**Density of states near the Fermi level, distance to the site's neighbours, change in volume per atom and substitution energy of cobalt-doped crystals**

We calculated the density of states near the Fermi level, distance to the site's neighbours, change in volume per atom and substitution energy of 19 cobalt-doped crystals with r2SCAN, using the unnamed plane-wave code. The table collects the results.

```json
[
  {"crystal": "NbCuPd6", "crystal structure": "P4/mmm", "defect": "Co-doped, cell of 32 atoms", "DOS within 0.4 eV of the Fermi level (states/eV per atom)": 0.691, "mean distance to neighbours (Å)": 2.75, "change in volume (%)": 0.13, "substitution energy (eV)": 0.3},
  {"crystal": "NiTe", "crystal structure": "NiAs type", "defect": "Co-doped, +0.5% biaxial strain in the (0001) plane, cell of 32 atoms", "DOS within 0.4 eV of the Fermi level (states/eV per atom)": 0.625, "mean distance to neighbours (Å)": 2.64, "change in volume (%)": -0.14, "substitution energy (eV)": 0.4},
  {"crystal": "Ta2Ni", "crystal structure": "I4/mcm", "defect": "Co-doped, cell of 24 atoms", "DOS within 0.4 eV of the Fermi level (states/eV per atom)": 0.840, "mean distance to neighbours (Å)": 2.57, "change in volume (%)": -0.14, "substitution energy (eV)": 0.2},
  {"crystal": "AlNi", "crystal structure": "R-3m", "defect": "Co-doped, cell of 32 atoms", "DOS within 0.4 eV of the Fermi level (states/eV per atom)": 0.511, "mean distance to neighbours (Å)": 2.58, "change in volume (%)": -0.15, "substitution energy (eV)": 0.6},
  {"crystal": "FeGe2", "crystal structure": "I4/mcm", "defect": "Co-doped, cell of 24 atoms", "DOS within 0.4 eV of the Fermi level (states/eV per atom)": 0.429, "mean distance to neighbours (Å)": 2.54, "change in volume (%)": -0.19, "substitution energy (eV)": 0.0},
  {"crystal": "Fe6Si", "crystal structure": "R-3m", "defect": "Co-doped, cell of 28 atoms", "DOS within 0.4 eV of the Fermi level (states/eV per atom)": 0.577, "mean distance to neighbours (Å)": 2.45, "change in volume (%)": -0.22, "substitution energy (eV)": -0.2},
  {"crystal": "Al4Ni3Rh", "crystal structure": "P4/mmm", "defect": "Co-doped, cell of 32 atoms", "DOS within 0.4 eV of the Fermi level (states/eV per atom)": 0.474, "mean distance to neighbours (Å)": 2.46, "change in volume (%)": -0.22, "substitution energy (eV)": 0.4},
  {"crystal": "WN", "crystal structure": "WC type", "defect": "Co-doped, cell of 36 atoms", "DOS within 0.4 eV of the Fermi level (states/eV per atom)": 0.444, "mean distance to neighbours (Å)": 2.26, "change in volume (%)": -0.51, "substitution energy (eV)": -1.1},
  {"crystal": "Os", "crystal structure": "hcp", "defect": "Co-doped, cell of 36 atoms", "DOS within 0.4 eV of the Fermi level (states/eV per atom)": 0.589, "mean distance to neighbours (Å)": 2.69, "change in volume (%)": -0.64, "substitution energy (eV)": 0.7},
  {"crystal": "Ru", "crystal structure": "fcc", "defect": "Co-doped, cell of 27 atoms", "DOS within 0.4 eV of the Fermi level (states/eV per atom)": 1.019, "mean distance to neighbours (Å)": 2.66, "change in volume (%)": -0.84, "substitution energy (eV)": 0.6},
  {"crystal": "VRh", "crystal structure": "P4/mmm", "defect": "Co-doped, cell of 32 atoms", "DOS within 0.4 eV of the Fermi level (states/eV per atom)": 1.027, "mean distance to neighbours (Å)": 2.60, "change in volume (%)": -0.85, "substitution energy (eV)": 0.8},
  {"crystal": "ZrV2", "crystal structure": "cubic Laves", "defect": "Co-doped, cell of 24 atoms", "DOS within 0.4 eV of the Fermi level (states/eV per atom)": 1.448, "mean distance to neighbours (Å)": 2.48, "change in volume (%)": -0.85, "substitution energy (eV)": -1.5},
  {"crystal": "Ti2Cu", "crystal structure": "I4/mmm", "defect": "Co-doped, cell of 27 atoms", "DOS within 0.4 eV of the Fermi level (states/eV per atom)": 0.666, "mean distance to neighbours (Å)": 2.75, "change in volume (%)": -0.92, "substitution energy (eV)": -0.1},
  {"crystal": "TiPt3", "crystal structure": "Cu3Au type", "defect": "Co-doped, cell of 32 atoms", "DOS within 0.4 eV of the Fermi level (states/eV per atom)": 0.557, "mean distance to neighbours (Å)": 2.71, "change in volume (%)": -1.03, "substitution energy (eV)": 0.8},
  {"crystal": "In3Pd2", "crystal structure": "P-3m1", "defect": "Co-doped, cell of 30 atoms", "DOS within 0.4 eV of the Fermi level (states/eV per atom)": 0.301, "mean distance to neighbours (Å)": 2.83, "change in volume (%)": -1.07, "substitution energy (eV)": 1.7},
  {"crystal": "NiSi2", "crystal structure": "fluorite", "defect": "Co-doped, cell of 24 atoms", "DOS within 0.4 eV of the Fermi level (states/eV per atom)": 0.213, "mean distance to neighbours (Å)": 2.30, "change in volume (%)": -1.23, "substitution energy (eV)": -0.7},
  {"crystal": "BaIn9Ir2", "crystal structure": "P6/mmm", "defect": "Co-doped, cell of 24 atoms", "DOS within 0.4 eV of the Fermi level (states/eV per atom)": 0.233, "mean distance to neighbours (Å)": 2.74, "change in volume (%)": -1.32, "substitution energy (eV)": 1.1},
  {"crystal": "Ti", "crystal structure": "hcp", "defect": "Co-doped, cell of 36 atoms", "DOS within 0.4 eV of the Fermi level (states/eV per atom)": 1.196, "mean distance to neighbours (Å)": 2.83, "change in volume (%)": -1.52, "substitution energy (eV)": 0.8},
  {"crystal": "NiPdSi2", "crystal structure": "Pmn2_1", "defect": "Co-doped, cell of 32 atoms", "DOS within 0.4 eV of the Fermi level (states/eV per atom)": 0.275, "mean distance to neighbours (Å)": 2.49, "change in volume (%)": -1.73, "substitution energy (eV)": -0.2}
]
```

Crystals with a larger distance to the site's neighbours mostly have a higher substitution energy too. Co-doped NbCuPd6 and Co-doped VRh go against this. Co-doped NbCuPd6 has the larger distance to the site's neighbours, 2.75 Å to 2.60 Å, while its substitution energy of 0.3 eV is lower than the 0.8 eV of Co-doped VRh. Co-doped Ti2Cu against Co-doped AlNi is another exception. Co-doped Ti2Cu has the larger distance to the site's neighbours, 2.75 Å against 2.58 Å, yet its substitution energy is lower: -0.1 eV against 0.6 eV.

All defects here are neutral. Their energies assume atoms are exchanged with the pure elements.